Listed here are 12 films that contain platinum together with their density of states near the Fermi level and work function, each calculated with LDA in Quantum ESPRESSO 7.5.

| crystal | crystal structure | film | DOS within 0.2 eV of the Fermi level (states/eV per atom) | work function (eV) |
|---|---|---|---|---|
| Cu3Pt3Sn4Pb2(10-10) | – | 11 Å, Pb at the surface | 0.47 | 4.23 |
| Zn3Al8Ga4Pt3(100) | – | 9 Å, Ga at the surface | 0.37 | 4.40 |
| Zn3Al8In4Pt3(100) | – | 9 Å, In at the surface | 0.48 | 4.46 |
| Al4CuPt(100) | I422 | 12.1 Å | 0.40 | 4.49 |
| CuPtSn2(10-10) | – | 11 Å, Sn at the surface | 0.47 | 4.62 |
| Al5Ni2Cu2Pt(11-20) | P3m1 | 4.0 Å | 0.62 | 4.75 |
| InPt2As(100) | Pmn2_1 | 7.4 Å | 0.38 | 4.86 |
| Cu3Pt3Si2Sn4(10-10) | – | 11 Å, Si at the surface | 0.45 | 4.97 |
| Pt3Se4S2(010) | Cm | 7.4 Å | 0.52 | 5.32 |
| NiPt(11-20) | R-3m | 5.3 Å | 1.83 | 5.40 |
| ZnPt3(111) | Cu3Au type | 8.9 Å | 0.89 | 5.54 |
| MnPt3(111) | Cu3Au type | 4.4 Å | 1.21 | 5.59 |

The largest work function in the table belongs to MnPt3(111), at 5.59 eV. The smallest belongs to Cu3Pt3Sn4Pb2(10-10), at 4.23 eV. There is a general tendency for the work function to be larger in crystals whose density of states near the Fermi level is higher. Zn3Al8In4Pt3(100) and InPt2As(100) run against this tendency. Zn3Al8In4Pt3(100) has the higher density of states near the Fermi level of the two (0.48 states/eV per atom against 0.38 states/eV per atom), yet its work function is smaller (4.46 eV against 4.86 eV). Another exception concerns Cu3Pt3Sn4Pb2(10-10) and Al4CuPt(100). Of the two, Cu3Pt3Sn4Pb2(10-10) has the higher density of states near the Fermi level, 0.47 states/eV per atom as opposed to 0.40 states/eV per atom. Its work function, however, is smaller than that of Al4CuPt(100), at 4.23 eV against 4.49 eV.